## Calculated minimum direct gaps of crystals that contain silicon

This table holds calculated minimum direct gaps for 13 crystals that contain silicon. The calculations were done in GPAW at the r2SCAN level. Before these calculations, all structures were relaxed with LDA. The mean atomic mass column needs no calculation, since it follows from the formula alone.

| crystal | structure | mean atomic mass (u) | minimum direct gap (eV) |
|---|---|---|---|
| MgSiO3 | R-3 | 20.1 | 7.449 |
| SiO2 | rutile | 20.0 | 6.767 |
| Li8SiO6 | P6_3cm | 12.0 | 5.634 |
| Si2GeN4 | P2_1/m | 26.4 | 4.642 |
| HfSiO4 | I-4m2 | 45.1 | 4.599 |
| SiGeO4 | Cmmm | 27.5 | 4.147 |
| SnSiO4 | Cmmm | 35.1 | 3.234 |
| TiSiO4 | Cmmm | 23.3 | 1.586 |
| TiSiC2 | P6_3mc | 25.0 | 1.486 |
| Si3Ge | P3m1 | 39.2 | 1.066 |
| Si4GeSn5 | Imm2 | 77.9 | 0.985 |
| SiGe2 | Pmn2_1 | 57.8 | 0.756 |
| RuSi | P2_13 | 64.6 | 0.391 |

On the whole, a higher mean atomic mass goes together with a smaller minimum direct gap in this table. One exception is HfSiO4. Its mean atomic mass is higher than that of TiSiC2 (45.1 u against 25.0 u), and still its minimum direct gap, at 4.599 eV, is larger than that of TiSiC2, at 1.486 eV. Likewise, MgSiO3 does not follow the tendency when set beside Li8SiO6. Although MgSiO3 has a higher mean atomic mass than Li8SiO6 (20.1 u and 12.0 u), its minimum direct gap is larger, at 7.449 eV against 5.634 eV for Li8SiO6. Of the crystals in the table, MgSiO3 has the largest minimum direct gap (7.449 eV) and RuSi the smallest (0.391 eV).